Each row of the table below is one of 11 crystals of two elements. The columns give the Debye temperature, entropy at 298 K, linear thermal expansion coefficient at 300 K and Poisson's ratio, which we calculated with PET-OMAD-S in UPET 0.3.1.

| crystal | elastic Debye temperature (K) | entropy at 298 K (J/(K·mol of atoms)) | linear thermal expansion at 300 K (×10⁻⁶/K) | Poisson's ratio |
|---|---|---|---|---|
| Si5C (I-4m2) | 642.1 | 18 | 1.44 | 0.27 |
| Mg2Ge (antifluorite) | 397.7 | 31 | 20.59 | 0.21 |
| HfAl3 (Cu3Au type) | 349.1 | 29 | 14.32 | 0.31 |
| AlAg (Pmmn) | 336.8 | 34 | 15.46 | 0.30 |
| NbW3 (Fm-3m) | 321.6 | 33 | 5.06 | 0.33 |
| YGa (Cmcm) | 300.1 | 39 | 13.81 | 0.25 |
| MgAg (CsCl type) | 267.6 | 38 | 23.10 | 0.32 |
| LuPd (CsCl type) | 211.3 | 49 | 15.68 | 0.35 |
| Ga2Pd (antifluorite) | 205.4 | 38 | 13.91 | 0.41 |
| Nb3V (Fm-3m) | 194.2 | 36 | 8.90 | 0.44 |
| InBr (Cmcm) | 132.1 | 57 | 45.03 | 0.33 |

Next we compared the Poisson's ratio with the Debye temperature. Crystals with a higher Poisson's ratio mostly had a lower Debye temperature, though not in every case. The trend breaks for HfAl3 and YGa. Although the Poisson's ratio of HfAl3 is higher (0.31, compared with 0.25 for YGa), the Debye temperature of HfAl3 is higher (349.1 K, compared with 300.1 K).

We found a further exception when we compared Ga2Pd with InBr. The Poisson's ratio of Ga2Pd was higher, at 0.41 against 0.33, while its Debye temperature was higher, at 205.4 K against 132.1 K. The highest Poisson's ratio in the table belonged to Nb3V, with 0.44, and the lowest to Mg2Ge, with 0.21.